Films with (001) faces and their calculated work function and density of states near the Fermi level

For 11 films with (001) faces the table gives work function and density of states near the Fermi level. The numbers were calculated with vdW-DF2, run in SIESTA. The atoms sit where a prior PBEsol relaxation put them.

```
crystal         crystal structure                     film  work function (eV)  DOS within 0.2 eV of the Fermi level (states/eV per atom)
CoNiSi2(001)                 P2_1                   13.3 Å               4.776                                                       0.47
TiC(001)                        –  11 Å, Ti at the surface               4.663                                                       0.16
NiSi(001)                   P2_13                    6.7 Å               4.623                                                       0.37
TiTa2Si6(001)                C222                   19.7 Å               4.046                                                       0.50
HfC(001)                rock salt                    6.9 Å               3.856                                                       0.17
TiSiGe(001)                  C2/c                    4.3 Å               3.815                                                       0.76
Ti3Nb2C5(001)                   –  11 Å, Nb at the surface               3.583                                                       0.24
Hf2TiN3(001)                 Immm                   18.7 Å               3.305                                                       0.52
Hf4Ti2Ta9(001)                  –   9 Å, Ti at the surface               3.285                                                       1.33
Zr2Hf4Ta9(001)                  –   9 Å, Zr at the surface               3.067                                                       1.18
LaNiBN(001)                P4/nmm                    7.4 Å               1.981                                                       0.55
```

The work function spans from LaNiBN(001), at 1.981 eV, to CoNiSi2(001), at 4.776 eV. A larger work function usually comes with a lower density of states near the Fermi level here, with some exceptions. Take CoNiSi2(001) and HfC(001): the work function is larger for CoNiSi2(001) (4.776 eV against 3.856 eV), but the density of states near the Fermi level is higher (0.47 states/eV per atom against 0.17 states/eV per atom). The mean work function is 4.315 eV for the 4 crystals that contain silicon and 3.391 eV for all the others.